## Crystals of space group P4/mmm: longitudinal speed of sound, minimum optical phonon frequency and Young's modulus

For 6 crystals of space group P4/mmm we calculated the longitudinal speed of sound, minimum optical phonon frequency and Young's modulus with MACE-MPA-0, using MACE 0.3.16. The results are collected in the table below.

| crystal | longitudinal speed of sound (km/s) | min. optical phonon at Γ (cm⁻¹) | Young's modulus (GPa) |
|---|---|---|---|
| SrMgTe2 | 3.859 | −87.1 | 58.2 |
| Cd2SeS | 4.064 | 31.3 | 75.9 |
| NbGaPb2O6 | 5.526 | −131.1 | 191.1 |
| ZrZn2Al | 6.038 | 120.0 | 192.3 |
| Ta5Mo3 | 4.906 | 47.5 | 196.8 |
| ZrHfN2 | 6.463 | 113.8 | 322.9 |

Values of the minimum optical phonon frequency range from −131.1 cm⁻¹ for NbGaPb2O6 to 120.0 cm⁻¹ for ZrZn2Al. In general, the minimum optical phonon frequency tends to be higher where the Young's modulus is higher. NbGaPb2O6 and SrMgTe2 depart from this pattern: with 191.1 GPa against 58.2 GPa, NbGaPb2O6 has the higher Young's modulus, yet its minimum optical phonon frequency of −131.1 cm⁻¹ is lower than the −87.1 cm⁻¹ found for SrMgTe2. The Young's modulus of NbGaPb2O6 (191.1 GPa) is close to that of ZrZn2Al (192.3 GPa), whereas their minimum optical phonon frequencies differ appreciably (−131.1 cm⁻¹ and 120.0 cm⁻¹). A negative frequency in this table should be read as an imaginary one, and any such mode indicates that the structure is unstable in the form considered.